Calculated gap between filled and empty levels and maximum shift of a host atom of point defects in crystals that contain oxygen

For 13 point defects in crystals that contain oxygen, the gap between filled and empty levels and maximum shift of a host atom were calculated with r2SCAN, using the unnamed code, and are summarised in the table.

| crystal | crystal structure | defect | gap between filled and empty levels (eV) | max. shift of a host atom (Å) |
|---|---|---|---|---|
| Si3GeO8 | Cmmm | Ge-on-Si antisite (site 1 of 2), cell of 48 atoms | 4.8 | 0.08 |
| ZrTi3O8 | P2 | O vacancy (site 1 of 4), cell of 23 atoms | 0.6 | 0.09 |
| MgCuO3 | R-3 | Mg vacancy, cell of 39 atoms | 0.0 | 0.19 |
| WO3 | P2_1/c | O vacancy (site 6 of 6), cell of 31 atoms | 0.0 | 0.24 |
| ZrHf3O8 | Pmm2 | Hf vacancy (site 1 of 2), cell of 23 atoms | 0.8 | 0.25 |
| MgZnO2 | C2/m | O vacancy (next to 4 Mg and 2 Zn), cell of 23 atoms | 1.8 | 0.43 |
| ZnCdO2 | Cm | Zn interstitial, +3% biaxial strain in the (10-10) plane, cell of 37 atoms | 0.0 | 0.54 |
| Sr2ZrTiO6 | I4/m | Zr vacancy, cell of 39 atoms | 0.0 | 0.55 |
| HfTi3O8 | Immm | Ti vacancy (site 1 of 2), cell of 35 atoms | 0.0 | 0.58 |
| LaGaO3 | Imma | Ga-on-La antisite, cell of 30 atoms | 3.1 | 0.62 |
| CrPb2O5 | C2/m | Cr-on-Pb antisite (5-fold site), cell of 32 atoms | 0.4 | 0.65 |
| SrTiO3 | I4/mcm | Sr-on-Ti antisite, cell of 40 atoms | 1.1 | 0.79 |
| KNaLi6Pb2O8 | P1 | Na interstitial, cell of 37 atoms | 0.0 | 1.20 |

No consistent tendency linking the gap between filled and empty levels to the maximum shift of a host atom is observed in the table. Values of the maximum shift of a host atom range from 0.08 Å for the Ge-on-Si antisite in Si3GeO8 to 1.20 Å for the Na interstitial in KNaLi6Pb2O8.